Calculated refractive index at 589 nm, median optical transition energy, energy of the first bright exciton and onset of strong absorption for crystals of three elements

The table covers 10 crystals of three elements. For each one it lists the refractive index at 589 nm, median optical transition energy, energy of the first bright exciton and onset of strong absorption, as calculated in VASP 6.6.1 with HSE06+BSE. The structures used here had already been relaxed with another method, HSE06.

| crystal | refractive index at 589 nm | median optical transition energy (eV) | first bright exciton (eV) | onset of absorption above 10 per μm (eV) |
|---|---|---|---|---|
| AlCuO2 (P6_3/mmc) | 2.460 | 4.9 | 3.584 | 3.4 |
| NaNbO3 (P4mm) | 2.355 | 6.1 | 3.507 | 3.4 |
| BaTiO3 (P4mm) | 2.475 | 7.0 | 3.420 | 3.3 |
| KNbO3 (R3m) | 2.348 | 7.1 | 4.138 | 4.0 |
| CaHF (P4_222) | 1.848 | 7.2 | 3.420 | 3.3 |
| CaHF (half-Heusler) | 1.783 | 7.3 | 4.708 | 4.5 |
| LiNbO3 (P4mm) | 2.192 | 7.3 | 3.575 | 3.5 |
| CaHF (P-43m) | 1.829 | 7.5 | 3.470 | 3.3 |
| Ca4H3F5 (P-43m) | 1.722 | 8.1 | 4.726 | 4.5 |
| Sc2Ge2O7 (C2/m) | 2.004 | 8.2 | 5.466 | 5.5 |

You will see that energy of the first bright exciton and onset of strong absorption tend to rise together: where the energy of the first bright exciton is higher, the onset of strong absorption is mostly higher as well. A counterexample is AlCuO2, which has a higher energy of the first bright exciton than LiNbO3 (3.584 eV against 3.575 eV) and still an onset of strong absorption that is lower (3.4 eV against 3.5 eV).